Using CHGNet 0.3.0 as implemented in the chgnet package, the volume per atom and density were calculated for 7 crystals of four elements. The results are shown below. No calculation is needed for the mean atomic mass, which is determined by the formula alone. Calculations of this kind do not tell us whether all of these crystals can be made. Some of them exist only on paper.

| crystal | structure | volume per atom (Å³) | density (g/cm³) | mean atomic mass (u) |
|---|---|---|---|---|
| MnCu2SnSe4 | Pmm2 | 24.148 | 5.300 | 77.08 |
| AlGa2SbAs2 | Imm2 | 25.626 | 4.731 | 73.01 |
| Hf2Ti3CN4 | I4mm | 10.662 | 8.856 | 56.86 |
| VInAg2O5 | P4mm | 13.227 | 6.437 | 51.28 |
| Sr2MgWO6 | I4/m | 12.908 | 6.167 | 47.94 |
| Li2HfWO6 | C2 | 12.757 | 6.147 | 47.22 |
| Al2GaInP4 | Pm | 21.833 | 3.445 | 45.30 |

On the whole, the volume per atom decreases as the density increases. Not every pair follows this. Although VInAg2O5 has a higher density than Li2HfWO6 (6.437 g/cm³ against 6.147 g/cm³), its volume per atom is larger (13.227 Å³ against 12.757 Å³). The higher density of VInAg2O5 comes from its mean atomic mass of 51.28 u, against 47.22 u for Li2HfWO6. This holds even though each atom in VInAg2O5 occupies more volume. A mean volume per atom of 12.964 Å³ is found for the 3 crystals that contain oxygen, and one of 20.567 Å³ for the rest. The volume per atom ranges from 10.662 Å³ for Hf2Ti3CN4 up to 25.626 Å³ for AlGa2SbAs2.